### Density of states near the Fermi level and maximum atomic spin moment of crystals that contain platinum: calculated values

We calculated the density of states near the Fermi level and maximum atomic spin moment of 9 crystals that contain platinum with optB86b-vdW, running VASP, and the values are set out in the table below.

| crystal | structure | DOS within 0.2 eV of the Fermi level (states/eV per atom) | max. spin moment of an atom (μB) |
|---|---|---|---|
| MnPt | CsCl type | 0.610 | 3.8 |
| MnPtSb | half-Heusler | 0.278 | 3.8 |
| MnFePt6 | P4/mmm | 0.886 | 3.7 |
| FeNiPt2 | P4/mmm | 0.905 | 3.1 |
| Fe2PdPt | P4/mmm | 0.640 | 2.9 |
| FeNiPt | P3m1 | 0.895 | 2.8 |
| FeCo2Pt | P2/m | 0.945 | 2.7 |
| CoPt | WC type | 1.022 | 1.9 |
| Ni3Pt | Cu3Au type | 1.652 | 0.7 |

- Splitting the table into the 3 crystals that contain manganese and the rest gave mean values of the maximum atomic spin moment of 3.8 μB and 2.4 μB, respectively.
- Crystals with a higher density of states near the Fermi level tended to have a smaller maximum atomic spin moment.
- One exception was MnFePt6: its density of states near the Fermi level was higher than that of Fe2PdPt (0.886 states/eV per atom against 0.640 states/eV per atom), yet its maximum atomic spin moment, 3.7 μB, was larger than the 2.9 μB of Fe2PdPt.